The table below lists the calculated volume per atom, formation energy, minimum direct gap and effective electron mass of 13 crystals that contain lead, obtained with PBEsol in VASP.

| crystal | volume per atom (Å³) | formation energy (eV/atom) | minimum direct gap (eV) | electron mass (mₑ) |
|---|---|---|---|---|
| MgPb3Te2Se2 (R3m) | 28.88 | -0.5733 | 0.52 | 0.2 |
| Si7PbC8 (Pm) | 11.17 | 0.0416 | 0.92 | 0.3 |
| MgPb2TeSe2 (I4/mmm) | 27.49 | -0.6400 | 0.93 | 0.2 |
| ZrPbSeO2 (P4/mmm) | 18.61 | -1.8963 | 1.01 | 0.1 |
| NbRhPb (half-Heusler) | 19.95 | -0.1536 | 1.02 | 0.2 |
| ZrTi2Pb3O9 (P4/mmm) | 12.83 | -2.4251 | 1.59 | 0.7 |
| SrZrSnPbO6 (P4/mmm) | 13.83 | -2.4190 | 2.31 | 0.4 |
| CaZrTiPbO6 (F-43m) | 12.78 | -2.8449 | 2.50 | 0.6 |
| SrHf2PbO6 (P-6m2) | 15.09 | -2.6241 | 2.58 | 0.5 |
| KLaHfPbO6 (F-43m) | 14.23 | -2.4215 | 2.70 | 0.4 |
| PbSe2O5 (P2_1/c) | 15.41 | -0.9964 | 3.01 | 1.9 |
| HfAl2PbO6 (I-42m) | 10.26 | -2.6862 | 3.33 | 1.0 |
| BaHf2PbO6 (Amm2) | 14.20 | -3.0734 | 3.88 | 0.9 |

Of all entries, Si7PbC8 shows the highest formation energy (0.0416 eV/atom), while BaHf2PbO6 shows the lowest (-3.0734 eV/atom). If the rows are compared pairwise, the one with the higher formation energy usually has the smaller minimum direct gap. Against the tendency, PbSe2O5 combines a higher formation energy than ZrTi2Pb3O9 (-0.9964 eV/atom against -2.4251 eV/atom) with a minimum direct gap that is larger (3.01 eV against 1.59 eV).